### A computational survey of elastic constant C12 and density in crystals of space group Im-3m

Calculated values of the elastic constant C12 and density are presented for 12 crystals of space group Im-3m. The calculations were carried out with SevenNet at the SevenNet-l3i5 level. The column for mean atomic mass is taken from the formula and is not a result of the calculations.

| crystal | mean atomic mass (u) | C12 (GPa) | density (g/cm³) |
|---|---|---|---|
| RuW7 | 173.49 | 275.3 | 17.926 |
| Rh3Ru5 | 101.76 | 255.4 | 12.068 |
| Ni3Ru5 | 85.18 | 271.2 | 11.117 |
| Cu3Ru5 | 87.00 | 237.3 | 10.828 |
| Co7Ru | 64.20 | 173.0 | 9.595 |
| Ni7Ru | 63.99 | 233.3 | 9.505 |
| Ti3Ru5 | 81.12 | 207.4 | 9.257 |
| Fe7Ru | 61.50 | 124.8 | 8.778 |
| Cd7Pd3 | 110.61 | 55.7 | 8.435 |
| Ti3Co5 | 54.78 | 152.8 | 7.412 |
| Ti3Ni5 | 54.63 | 166.3 | 7.273 |
| Al7Pd3 | 50.81 | 95.3 | 4.947 |

RuW7 shows the highest elastic constant C12 of the set (275.3 GPa). At the other end lies Cd7Pd3, with 55.7 GPa. In broad terms, the density tends to be higher where the elastic constant C12 is higher. Ti3Ni5 and Fe7Ru run counter to this tendency. The elastic constant C12 of Ti3Ni5 (166.3 GPa) exceeds that of Fe7Ru (124.8 GPa), whereas the density of Ti3Ni5 (7.273 g/cm³) is lower than that of Fe7Ru (8.778 g/cm³). Among the 8 crystals that contain ruthenium, the mean elastic constant C12 is 222.2 GPa. The remaining crystals have a mean of 117.5 GPa. For RuW7 and Ni3Ru5, the elastic constant C12 differs only slightly (275.3 GPa versus 271.2 GPa), while the density differs clearly (17.926 g/cm³ versus 11.117 g/cm³).